The unnamed code was used with r2SCAN for all entries. The table holds elastic constant C33 and density of states near the Fermi level. It covers 7 crystals that contain ruthenium.

| crystal | structure | C33 (GPa) | DOS within 0.2 eV of the Fermi level (states/eV per atom) |
|---|---|---|---|
| Ru2W | P-3m1 | 534.97 | 0.875 |
| TaAlCoRu | P4mm | 408.42 | 0.500 |
| LaGaRu | P4/nmm | 73.70 | 0.378 |
| Ti3Ru2 | I4/mmm | 336.16 | 0.460 |
| IrRu | P4/mmm | 601.89 | 0.868 |
| CoRuSi4 | P4/mmm | 253.75 | 0.357 |
| Al4Co2AgRu | I4/mmm | 238.44 | 0.335 |

- The elastic constant C33 and the density of states near the Fermi level tend to rise together. A higher elastic constant C33 usually comes with a higher density of states near the Fermi level. Some crystals may not follow.
- IrRu and Ru2W break this trend. IrRu has the higher elastic constant C33 of the two, 601.89 GPa against 534.97 GPa. Yet its density of states near the Fermi level is lower: 0.868 states/eV per atom against 0.875 states/eV per atom.
- Averages help here. The 3 crystals that contain cobalt reach a mean density of states near the Fermi level of 0.397 states/eV per atom. The rest give a mean of 0.645 states/eV per atom.